**Substitution energy and density of states near the Fermi level of point defects in crystals that contain palladium**

For 11 point defects in crystals that contain palladium, substitution energy and density of states near the Fermi level were calculated with r2SCAN using the unnamed plane-wave code. The results are listed below.

| crystal | crystal structure | defect | substitution energy (eV) | DOS within 0.4 eV of the Fermi level (states/eV per atom) |
|---|---|---|---|---|
| Pd | fcc | W-doped, cell of 27 atoms | −1.3 | 1.355 |
| V3Pd | Pm-3n | Ag-doped, cell of 32 atoms | 1.7 | 1.270 |
| Ti2Pd | I4/mmm | Pt-doped, cell of 27 atoms | −1.0 | 0.683 |
| ZrPdAs | P-62m | Ti-doped, cell of 27 atoms | 0.7 | 0.596 |
| PdSe2 | Pa-3 | Au-doped, cell of 24 atoms | 1.0 | 0.541 |
| ZrPd7As2 | I4/mmm | W-doped, cell of 50 atoms | 4.2 | 0.490 |
| PdTe2 | CdI2 type | Se-doped, cell of 54 atoms | 0.1 | 0.468 |
| Sr2InPd2 | C2/c | Sn-doped, cell of 30 atoms | −0.3 | 0.431 |
| TaPd3 | I4/mmm | Nb-doped, cell of 36 atoms | 0.2 | 0.380 |
| ThAl8Pd4 | I4/mmm | Fe-doped, cell of 26 atoms | 1.7 | 0.354 |
| Pd2Si | P-62m | Pt-doped, cell of 27 atoms | −0.2 | 0.214 |

At the top of the density of states near the Fermi level range is W-doped Pd with 1.355 states/eV per atom. At the bottom is Pt-doped Pd2Si with 0.214 states/eV per atom. In this table, density of states near the Fermi level and substitution energy show no clear relation.

The defects are neutral. Their energies are for atoms exchanged with the pure elements.